# Crystals of space group R3m: calculated band gaps

Listed below are 8 crystals of space group R3m together with their band gaps. These values were obtained from TPSS calculations in VASP. All crystal structures had been relaxed with PBE before the present calculations were made. The mean atomic mass is not a calculated result. It follows directly from the chemical formula.

| crystal | mean atomic mass (u) | band gap (eV) |
|---|---|---|
| AlIn4Sb4As | 105 | 0.000 |
| Zn3CdTe4 | 102 | 0.956 |
| Zn3CdSe4 | 78 | 0.932 |
| Hf2Ti2TaN5 | 70 | 0.000 |
| Hf2Ti2NbN5 | 62 | 0.000 |
| Zn3CdS4 | 55 | 1.639 |
| Al5As4P | 47 | 1.496 |
| SiC | 20 | 1.823 |

A tendency is apparent: where the band gap is larger, the mean atomic mass is usually lower. The tendency is not followed by Zn3CdTe4 and Hf2Ti2NbN5. Here Zn3CdTe4 has the larger band gap, 0.956 eV compared with 0.000 eV, while its mean atomic mass of 102 u is higher than the value of 62 u for Hf2Ti2NbN5. Substituting one element by its heavier group neighbours does not change the band gap monotonically (Zn3CdS4 1.639 eV, Zn3CdSe4 0.932 eV, Zn3CdTe4 0.956 eV).